The table holds net spin moments per atom for 8 crystals of space group P3m1. The values come from revPBE calculations run in GPAW 26.7.0. Before these calculations, each structure was relaxed with PBE. No calculation lies behind the mean atomic mass. The formula fixes it.

| crystal | mean atomic mass (u) | net moment per atom (μB) |
|---|---|---|
| MgNiO2 | 28.7 | 0.50 |
| FeNiO2 | 36.6 | 1.50 |
| CdCo3O4 | 44.2 | 1.12 |
| CdCu3O4 | 45.9 | 0.17 |
| CdCo2O3 | 46.4 | 0.99 |
| Co2AgRu | 81.7 | 0.78 |
| Co2AgRh | 82.2 | 0.98 |
| Co2AgIr | 104.5 | 0.93 |

Net spin moment per atom ranges from 0.17 μB for CdCu3O4 to 1.50 μB for FeNiO2. No clear link between net spin moment per atom and mean atomic mass appears here. CdCo2O3 (net spin moment per atom 0.99 μB) and Co2AgRh (net spin moment per atom 0.98 μB) are close in net spin moment per atom but differ clearly in mean atomic mass, 46.4 u against 82.2 u.